## Table of mean nearest-neighbour distance and formation energy for a set of crystals that contain niobium

Listed below are the mean nearest-neighbour distance and formation energy of 9 crystals that contain niobium. All values are calculated, with MACE-MPA-0 as the method and MACE as the program.

| crystal | mean nearest-neighbour distance (Å) | formation energy (eV/atom) |
|---|---|---|
| BaSr3Sc2Nb2O12 (P4mm) | 2.1694 | −3.1781 |
| LaNbO4 (C2/m) | 2.0138 | −3.1593 |
| Ta2Nb4O15 (Cm) | 1.9440 | −2.7668 |
| Ba2NbPbO6 (P4/mmm) | 2.2683 | −2.4399 |
| ZrNbCN (P4mm) | 2.2431 | −1.0432 |
| Nb4VCr2N7 (C2/m) | 2.0876 | −0.7856 |
| Nb6CN2 (P-3m1) | 2.1810 | −0.7024 |
| ScNbGa2 (P4/mmm) | 2.8763 | −0.4178 |
| TiNbAl2 (Cmmm) | 2.7849 | −0.3743 |

In general, the larger the mean nearest-neighbour distance, the higher the formation energy, with some exceptions. One departure from the trend concerns BaSr3Sc2Nb2O12 and Ta2Nb4O15. With a mean nearest-neighbour distance of 2.1694 Å, BaSr3Sc2Nb2O12 lies above Ta2Nb4O15 at 1.9440 Å, but its formation energy, −3.1781 eV/atom, is lower than that of Ta2Nb4O15, −2.7668 eV/atom.